Here are calculated values for 14 crystals that contain potassium, covering band gaps, obtained with PBE using SIESTA. The geometries used here come from an earlier relaxation with PBEsol. The mean atomic mass is included for reference and follows from the formula, not from any calculation. The band gaps from PBE are generally smaller than what is measured.

```
crystal	structure	mean atomic mass (u)	band gap (eV)
KLaZr2O6	I-42m	46	3.677
KLaHf2O6	P4/mmm	63	3.458
CsKScAgCl6	P4/nmm	54	3.212
K2SnO3	Pnma	41	2.396
RbK3Na4Se4	P-43m	51	2.097
K2TaNbO6	Pm	45	1.851
KLaTi2O6	Amm2	37	1.849
K2ScCuI6	Fm-3m	95	1.696
K2MgZnH6	Fm-3m	17	0.431
K2TaSbO6	P4/mmm	48	0.424
K2MnAgF6	Fm-3m	35	0.000
KMnIrAs2	I-4m2	87	0.000
KRuO4	I4_1/a	34	0.000
K3Re2Br10O	I4/mmm	82	0.000
```

The band gap does not follow the mean atomic mass in any clear way in this set. Averaged over the 3 entries that contain lanthanum, the band gap is 2.995 eV, while the remaining crystals average 1.101 eV.